### Computed degree of spin polarisation near the Fermi level and maximum atomic spin moment of crystals of four elements

Using AM05 within Quantum ESPRESSO, we calculated the degree of spin polarisation near the Fermi level and maximum atomic spin moment of 13 crystals of four elements. The results are collected in the table. The crystal structures entering these calculations had been optimized with PBEsol. The mean atomic mass is not a computed quantity but follows directly from the chemical formula.

```
crystal              degree of spin polarisation (%)  mean atomic mass (u)  max. spin moment of an atom (μB)
Mn3Ni2PtSb3 (P3m1)                              89.9                  93.6                              3.60
Fe2RuBiO6 (R3)                                  82.5                  51.8                              3.37
MnCoTeSe (P3m1)                                 19.2                  80.1                              3.31
TaFePb2O6 (P4/mmm)                              44.7                  74.7                              3.12
Co2PdPt3Si3 (Amm2)                              72.8                  99.3                              1.08
Ba2SrIrO6 (Fm-3m)                               29.0                  65.0                              1.01
La2ScFeSe6 (Fm-3m)                              84.6                  85.2                              0.88
Fe2CoCuB4 (Imm2)                                41.1                  34.7                              0.83
Fe2CoNiB4 (Pm)                                  61.0                  34.1                              0.68
SrCaRu2O6 (Imm2)                                 5.3                  42.6                              0.65
Nb3Co3SiGe2 (P-62m)                              2.4                  69.9                              0.41
TiVCN (P3m1)                                     6.3                  31.2                              0.14
Hf3Co3SiGe2 (P-62m)                              0.2                  98.4                              0.05
```

The largest maximum atomic spin moment in the table, 3.60 μB, belongs to Mn3Ni2PtSb3, and the smallest, 0.05 μB, to Hf3Co3SiGe2. In general, the degree of spin polarisation near the Fermi level is higher where the maximum atomic spin moment is larger, although the relation is not strict. One departure from the trend concerns MnCoTeSe and La2ScFeSe6: the maximum atomic spin moment of MnCoTeSe is larger (3.31 μB versus 0.88 μB), yet its degree of spin polarisation near the Fermi level (19.2 %) is lower than that of La2ScFeSe6 (84.6 %). The mean maximum atomic spin moment is 0.51 μB for the 3 crystals that contain silicon and 1.76 μB for all others. A similar maximum atomic spin moment does not imply a similar degree of spin polarisation near the Fermi level, as the case of Fe2RuBiO6 (3.37 μB, 82.5 %) and MnCoTeSe (3.31 μB, 19.2 %) shows.